In this experiment the mean nearest-neighbour distance, formation energy and density of 10 crystals that contain hafnium were computed with PBEsol, and VASP was used for all runs. The table collects the results.

```
crystal,structure,mean nearest-neighbour distance (Å),formation energy (eV/atom),density (g/cm³)
ZrHf3S8,I-42m,2.490,-1.381,6.16
Sc2Hf2O7,Fd-3m,2.081,-3.454,7.17
Zr2HfNbO8,P-4m2,2.062,-3.290,7.45
Zr4HfTiN6,Pm,2.216,-1.946,8.24
Hf3S3N2,P-62m,2.400,-0.800,8.88
HfFe2PbO6,R32,1.996,-1.743,9.16
Zr2Hf2Nb2C3N3,Pm,2.234,-1.375,9.60
ZrHfNb2N4,P2/m,2.216,-1.613,9.65
ZrHf3Nb2C3N3,Pm,2.224,-1.388,10.71
HfTa5C6,P-3m1,2.227,-0.746,14.34
```

No crystal here exceeds HfTa5C6 in formation energy, which reaches -0.746 eV/atom, and none falls below Sc2Hf2O7, which comes to -3.454 eV/atom. Crystals with a larger mean nearest-neighbour distance tend to have a higher formation energy as well. The mean nearest-neighbour distance of ZrHf3S8 is larger than that of HfTa5C6, 2.490 Å compared with 2.227 Å, and still its formation energy is lower: -1.381 eV/atom for ZrHf3S8, -0.746 eV/atom for HfTa5C6. With a mean nearest-neighbour distance of 2.216 Å for Zr4HfTiN6 and 2.227 Å for HfTa5C6, the two crystals are almost alike in this respect, yet their formation energy differs markedly, -1.946 eV/atom compared with -0.746 eV/atom.